**Crystals that contain platinum: density and elastic constant C44**

For this table we took 12 crystals that contain platinum and ran EAM calculations in LAMMPS to get their density and elastic constant C44. Mean atomic mass was taken straight from the formula rather than from the calculations.

| crystal | structure | density (g/cm³) | mean atomic mass (u) | C44 (GPa) |
|---|---|---|---|---|
| CuPt8 | I4/mmm | 20.60 | 180 | 91.53 |
| FeAuPt2 | P4/mmm | 18.57 | 161 | 88.27 |
| CoCuPt2 | I-4m2 | 16.57 | 128 | 88.02 |
| CoNiPt2 | I-4m2 | 16.51 | 127 | 86.60 |
| AlCuPt6 | P4/mmm | 18.10 | 158 | 86.09 |
| Pd3Pt | Cu3Au type | 14.60 | 129 | 83.38 |
| AlPt4 | I4/m | 17.87 | 161 | 75.15 |
| Cu2AgPt | P4/mmm | 13.07 | 108 | 63.89 |
| Fe2Co3Pt3 | R3m | 14.24 | 109 | 54.15 |
| NiCuPt | P3m1 | 14.35 | 106 | 47.09 |
| PtW2 | fluorite | 16.28 | 188 | 27.37 |
| Al6NiCuPt2 | P3m1 | 7.07 | 67 | 20.11 |

We saw density follow elastic constant C44 in the main, so that a higher elastic constant C44 usually went with a higher density. Take Cu2AgPt and PtW2. Cu2AgPt had a higher elastic constant C44 (63.89 GPa vs. 27.37 GPa) but a lower density (13.07 g/cm³ vs. 16.28 g/cm³), which went against the trend. We grouped together the 3 crystals that contain nickel. Their elastic constant C44 averaged 51.27 GPa, while the other crystals averaged 73.09 GPa.